The table below gives formation energy and mean nearest-neighbour distance for 8 crystals that contain tantalum, all calculated with PBEsol using VASP.

```
crystal               formation energy (eV/atom)  mean nearest-neighbour distance (Å)
Ta3In5 (Im-3m)                              0.43                                 2.95
TaNb3C4 (Imm2)                             −0.22                                 2.25
Hf3Ta2Al3 (P6_3/mcm)                       −0.31                                 2.76
TaW2N3 (P-3m1)                             −0.36                                 2.18
TaW3Si7Ge (Cm)                             −0.42                                 2.61
Ta3Si5Ge (C2)                              −0.52                                 2.56
TaAlO4 (Pnc2)                              −3.00                                 1.89
Ba3Ti2TaO9 (P4/mmm)                        −3.22                                 2.15
```

Where the formation energy is higher, the mean nearest-neighbour distance is usually larger too. One exception is TaNb3C4: its formation energy is higher than that of TaW3Si7Ge (−0.22 eV/atom against −0.42 eV/atom), yet its mean nearest-neighbour distance is smaller (2.25 Å against 2.61 Å). TaW2N3 and Ta3Si5Ge likewise do not fit. Of the two, TaW2N3 has the higher formation energy, −0.36 eV/atom as opposed to −0.52 eV/atom, yet I get a mean nearest-neighbour distance of 2.18 Å for TaW2N3, which is smaller than the 2.56 Å of Ta3Si5Ge. The highest formation energy in the table belongs to Ta3In5 (0.43 eV/atom), the lowest to Ba3Ti2TaO9 (−3.22 eV/atom).